Calculated c-axis product of resistivity and mean free path, density and density of states near the Fermi level of crystals that contain germanium

Listed below are the c-axis product of resistivity and mean free path, density and density of states near the Fermi level of 7 crystals that contain germanium. All values were calculated at the PBE level, with VASP used throughout.

```
crystal   structure  c-axis product of resistivity and mean free path (×10⁻¹⁶ Ω m²)  density (g/cm³)  DOS within 0.2 eV of the Fermi level (states/eV per atom)
MoSiGe         I4mm                                                            45.8              7.5                                                        0.1
Ru2Ge3        P-3m1                                                            31.9              8.7                                                        0.5
HfVGe2         R-3m                                                            20.4              8.7                                                        0.7
CoNiGe         P3m1                                                            17.6              9.0                                                        0.8
CaPd2Ge2     I4/mmm                                                            11.6              6.8                                                        0.5
TiMoGe          R3m                                                            10.6              6.7                                                        1.0
LaFe2Ge2     I4/mmm                                                             9.4              7.6                                                        0.8
```

A higher density of states near the Fermi level is, in most cases, accompanied by a smaller c-axis product of resistivity and mean free path. HfVGe2 goes against this: its density of states near the Fermi level is higher than that of CaPd2Ge2 (0.7 states/eV per atom against 0.5 states/eV per atom), yet its c-axis product of resistivity and mean free path is larger (20.4 ×10⁻¹⁶ Ω m² against 11.6 ×10⁻¹⁶ Ω m²). Of all entries, MoSiGe has the largest c-axis product of resistivity and mean free path and LaFe2Ge2 the smallest, with 45.8 ×10⁻¹⁶ Ω m² and 9.4 ×10⁻¹⁶ Ω m² respectively. Slightly too large volumes, and hence slightly too low densities, are usually obtained with PBE.